## Crystals of space group Pmm2 compared by degree of spin polarisation near the Fermi level and net spin moment per atom

Calculations with PBEsol in GPAW 26.7.0 supplied the degree of spin polarisation near the Fermi level and net spin moment per atom for the 8 crystals of space group Pmm2 listed here.

| crystal | degree of spin polarisation (%) | net moment per atom (μB) |
|---|---|---|
| Co5Re3 | 20.68 | 0.60 |
| TiMnZnPb | 3.84 | 0.69 |
| CoCu2Pt2Rh | 36.31 | 0.52 |
| KTiSeO | 95.79 | 0.25 |
| RbTiSeO | 97.06 | 0.25 |
| CsTiSeO | 80.81 | 0.25 |
| Mn2Ni4PdPt | 13.25 | 1.13 |
| Co3Ni3Sn2 | 60.86 | 0.43 |

The degree of spin polarisation near the Fermi level ranges from 3.84 % for TiMnZnPb to 97.06 % for RbTiSeO. Crystals with a larger net spin moment per atom tend, on the whole, to have a lower degree of spin polarisation near the Fermi level. The trend fails for Mn2Ni4PdPt against TiMnZnPb: Mn2Ni4PdPt leads in net spin moment per atom (1.13 μB against 0.69 μB), but its degree of spin polarisation near the Fermi level is higher (13.25 % against 3.84 %). The sequence KTiSeO 95.79 %, RbTiSeO 97.06 %, CsTiSeO 80.81 % exchanges one element for the next one down its group, but the degree of spin polarisation near the Fermi level changes direction along the way. Averaged over the 3 crystals that contain selenium, the degree of spin polarisation near the Fermi level is 91.22 %. For the remainder, the average is 26.99 %.